The volume per atom and Fermi velocity of 11 crystals of space group P4/mmm are given below. These values come from calculations with r2SCAN in the unnamed code. The calculations do not produce the mean atomic mass. That value is fixed by the composition of each crystal.

```
crystal  volume per atom (Å³)  mean atomic mass (u)  mean Fermi velocity (×10⁵ m/s)
La2GaIn                  28.9                   116                            3.98
Ti2GaMo                  15.7                    65                            3.86
TiVSi2                   15.4                    39                            3.05
Ti2AlIr                  15.4                    79                            3.38
NbAl2Ir                  15.2                    85                            5.10
HfNbSiC                  14.9                    78                            5.25
RuW                      14.7                   142                            6.18
TaAl2Cu                  14.7                    75                            6.85
Al3Co                    13.8                    35                            6.27
ZrHfCO                   12.3                    74                            7.79
TiWC2                    10.2                    64                            7.32
```

Look at the column for the volume per atom. Its largest entry, 28.9 Å³, is that of La2GaIn. Its smallest entry, 10.2 Å³, is that of TiWC2. Compare any two crystals in the table. In most cases, the one with the higher Fermi velocity has the smaller volume per atom.

La2GaIn and TiVSi2 run against this tendency. Although La2GaIn has the higher Fermi velocity (3.98 ×10⁵ m/s, compared with 3.05 ×10⁵ m/s for TiVSi2), its volume per atom of 28.9 Å³ is larger than the 15.4 Å³ of TiVSi2. We now average the volume per atom over two groups. For the 3 crystals that contain carbon, the mean is 12.5 Å³. For all others it is 16.7 Å³.